Results for crystals that contain nitrogen: density, minimum direct gap and volume per atom

Calculated density, minimum direct gap and volume per atom for 15 crystals that contain nitrogen are tabulated here. Method: revTPSS, program: VASP.

| crystal | density (g/cm³) | minimum direct gap (eV) | volume per atom (Å³) |
|---|---|---|---|
| ScAl2N3 (P3m1) | 3.288 | 2.93 | 11.863 |
| BN (zinc blende) | 3.477 | 9.20 | 5.926 |
| Si3N4 (Fd-3m) | 3.998 | 3.41 | 8.325 |
| Al5InN6 (Cm) | 4.087 | 2.47 | 11.300 |
| Mg4HfSi2SnN8 (P1) | 4.734 | 2.78 | 12.335 |
| Si5SnN8 (R-3m) | 4.810 | 2.52 | 9.153 |
| Sc2GaN3 (P-3m1) | 5.152 | 2.00 | 10.834 |
| YSc3In4N8 (P3m1) | 5.330 | 0.83 | 15.482 |
| HfSi5N8 (R-3m) | 5.549 | 1.87 | 9.212 |
| Ge3N4 (I-43d) | 5.587 | 1.61 | 11.630 |
| Sc2InN3 (P-3m1) | 5.721 | 2.15 | 11.938 |
| SrZrN2 (R-3m) | 5.879 | 0.74 | 14.606 |
| InBN2 (P3m1) | 6.047 | 0.58 | 10.547 |
| YSc4In3N8 (Pm) | 6.081 | 1.03 | 12.378 |
| ZrCdN2 (R-3m) | 7.439 | 2.24 | 12.928 |

The minimum direct gap spans 0.58 eV (InBN2) to 9.20 eV (BN). As a rule, though not without exceptions, a crystal with a larger minimum direct gap has a lower density. Not every pair follows this. For ZrCdN2 the minimum direct gap is 2.24 eV, for YSc3In4N8 it is 0.83 eV, yet the density of ZrCdN2, at 7.439 g/cm³, is higher than the 5.330 g/cm³ of YSc3In4N8. Calculations like these leave open whether each crystal can be made. A few have never existed outside of paper.